I calculated the gap between filled and empty levels and maximum atomic spin moment of 8 point defects in crystals that contain oxygen with PBE+D3(BJ) in CP2K 2026.2, and the table below lists the results. The structures are not relaxed at this level. I took them from a PBEsol relaxation done beforehand.

```
crystal     crystal structure                        defect  gap between filled and empty levels (eV)  max. spin moment of an atom (μB)
SiO2                     Fddd  Si vacancy, cell of 35 atoms                                      0.52                             0.954
SiGeO4                     C2    Sb-doped, cell of 36 atoms                                      0.77                             0.469
Zn2Al3GaO8               R-3m    Cu-doped, cell of 28 atoms                                      0.00                             0.685
GaInCu2O4               P-3m1  Ga vacancy, cell of 31 atoms                                      0.00                             0.233
MgZnSiO4                 Imma    Cu-doped, cell of 28 atoms                                      1.03                             0.734
AlGa2InO6                  R3    Pb-doped, cell of 40 atoms                                      0.00                             0.430
AlGaIn2O6                  R3    Hg-doped, cell of 40 atoms                                      0.00                             0.120
LiIO3                    P6_3                       5.56% N                                      0.81                             0.868
```

The gap between filled and empty levels and the maximum atomic spin moment tend to rise together in this table, although a few rows break the pattern. I note Cu-doped MgZnSiO4 as an exception. Against the Si vacancy in SiO2, it has the larger gap between filled and empty levels (1.03 eV against 0.52 eV), while its maximum atomic spin moment is smaller (0.734 μB against 0.954 μB). Averaged over the 4 crystals that contain gallium, the gap between filled and empty levels is 0.00 eV. For the rest it is 0.78 eV.